Crystals of two elements: computed elastic constant C12 and mean nearest-neighbour distance

Below you will find elastic constant C12 and mean nearest-neighbour distance of 10 crystals of two elements. The numbers come from SevenNet-l3i5+D3(BJ) calculations run in SevenNet.

```
crystal	structure	C12 (GPa)	mean nearest-neighbour distance (Å)
HS	P4_12_12	8.81	1.365
GaAs	wurtzite	47.94	2.455
SrTe	rock salt	16.06	3.310
Sb2Se3	R-3m	34.33	2.838
Sb2Te3	R-3m	25.57	3.036
HO	P4_12_12	17.61	1.007
Sn3N4	P6_3/m	94.61	2.044
MoS2	P6_3/mmc	86.12	2.403
MgSe	zinc blende	40.99	2.563
As2O3	Fd-3m	6.33	1.832
```

There is no obvious pattern connecting elastic constant C12 with mean nearest-neighbour distance in the table. For elastic constant C12, the range runs from 6.33 GPa for As2O3 up to 94.61 GPa for Sn3N4.